### Calculated minimum optical phonon frequency, Poisson's ratio, Young's modulus and maximum zone-centre phonon frequency without LO shift of crystals that contain titanium

This table records the minimum optical phonon frequency, Poisson's ratio, Young's modulus and maximum zone-centre phonon frequency without LO shift calculated for 8 crystals that contain titanium. MACE was used with MACE-MPA-0 throughout.

\begin{tabular}{lrrrrr}
\hline
crystal & structure & min. optical phonon at Γ (cm⁻¹) & Poisson's ratio & Young's modulus (GPa) & max. phonon at Γ, no LO shift (cm⁻¹) \\
\hline
Ti2AlCo & P4/mmm & 74 & 0.3605 & 115.67 & 390.76 \\
TiMo3 & R-3m & 177 & 0.3465 & 229.02 & 259.84 \\
Hf2TiWN4 & P2/m & -66 & 0.3279 & 280.44 & 530.00 \\
Ti2CuW2 & Cm & 100 & 0.3182 & 161.87 & 237.35 \\
TiCo4W & R-3m & 68 & 0.3130 & 221.20 & 366.55 \\
TiNbN2 & Pmm2 & 179 & 0.3107 & 375.64 & 554.04 \\
TiVMo2N4 & P3m1 & 104 & 0.2952 & 453.69 & 588.32 \\
Hf5Ti3N8 & C2/m & 90 & 0.2803 & 345.39 & 554.74 \\
\hline
\end{tabular}

In most cases, a higher Young's modulus went with a lower Poisson's ratio. TiMo3 and Ti2CuW2 went against this. With a Young's modulus of 229.02 GPa, TiMo3 exceeded Ti2CuW2, at 161.87 GPa, yet the Poisson's ratio of TiMo3 was 0.3465 and thus higher than the 0.3182 of Ti2CuW2. Imaginary phonon frequencies were written as negative numbers in the table. Where they appeared, the structure was taken to be unstable in the given form.